## Computed surface energy, ionisation energy, minimum direct gap and electron affinity across films with (010) faces

The table below lists surface energy, ionisation energy, minimum direct gap and electron affinity for 10 films with (010) faces. All values were calculated with r2SCAN in VASP.

\begin{tabular}{lrrrrrr}
\hline
crystal & crystal structure & film & surface energy (J/m²) & ionisation energy (eV) & minimum direct gap (eV) & electron affinity (eV) \\
\hline
CaH2(010) & Pnma & 7.1 Å & 0.7 & 4.78 & 3.8 & 1.093 \\
GeSnTe2(010) & Cm & 6.4 Å & 0.3 & 4.86 & 0.9 & 4.189 \\
Al2InSb3(010) & Imm2 & 13.3 Å & 0.6 & 4.94 & 1.5 & 4.098 \\
Ge2TeSe(010) & Cm & 12.1 Å & 0.3 & 5.00 & 1.0 & 4.154 \\
CdPbAsP(010) & Cc & 12.9 Å & 0.5 & 5.11 & 0.4 & 4.712 \\
Ga3As2P(010) & Imm2 & 11.8 Å & 0.7 & 5.25 & 1.7 & 3.998 \\
AlB2N3(010) & Cc & 8.0 Å & 2.4 & 5.46 & 3.1 & 2.489 \\
ZnSiAsP(010) & Cc & 11.6 Å & 0.9 & 5.60 & 1.3 & 4.588 \\
Al2Ga2AsP3(010) & Cm & 5.9 Å & 1.0 & 5.70 & 0.7 & 4.973 \\
ZrGeO4(010) & P2\_1/c & 9.3 Å & 1.2 & 7.91 & 3.5 & 4.417 \\
\hline
\end{tabular}

The electron affinity ranges from 1.093 eV for CaH2(010) to 4.973 eV for Al2Ga2AsP3(010). The electron affinity and the minimum direct gap broadly move in opposite directions: where the electron affinity is larger, the minimum direct gap is mostly smaller. For ZrGeO4(010) and Al2InSb3(010) the pattern is reversed: ZrGeO4(010) leads in electron affinity (4.417 eV against 4.098 eV), yet its minimum direct gap is larger (3.5 eV against 1.5 eV).